**Results for crystals that contain vanadium: band gap and net spin moment per atom**

For 8 crystals that contain vanadium, the band gap and net spin moment per atom were calculated with r2SCAN in GPAW 26.7.0. The results are given in the following table. Unlike the other columns, the mean atomic mass derives from the chemical formula alone.

| crystal | band gap (eV) | mean atomic mass (u) | net moment per atom (μB) |
|---|---|---|---|
| HfTiV2O8 (Pm) | 0.2 | 38.0 | 0.167 |
| V3Zn (Cu3Au type) | 0.0 | 54.6 | 0.417 |
| VInAgF6 (F-43m) | 0.0 | 43.1 | 0.111 |
| ZrTi2VO8 (Cm) | 0.9 | 30.5 | 0.083 |
| Hf3VO8 (P-4m2) | 0.0 | 59.5 | 0.083 |
| Y3VO6 (P-62m) | 0.7 | 41.4 | 0.200 |
| Ti2TaVO8 (Cm) | 0.6 | 38.0 | 0.167 |
| Hf2NbVO8 (Cmm2) | 0.6 | 52.4 | 0.167 |

The mean atomic mass tends to decrease as the band gap increases. Crystals whose band gap is larger mostly show a lower mean atomic mass. The tendency is not followed by Y3VO6 and HfTiV2O8. Here Y3VO6 has the larger band gap, 0.7 eV compared with 0.2 eV, while its mean atomic mass of 41.4 u is higher than the value of 38.0 u for HfTiV2O8.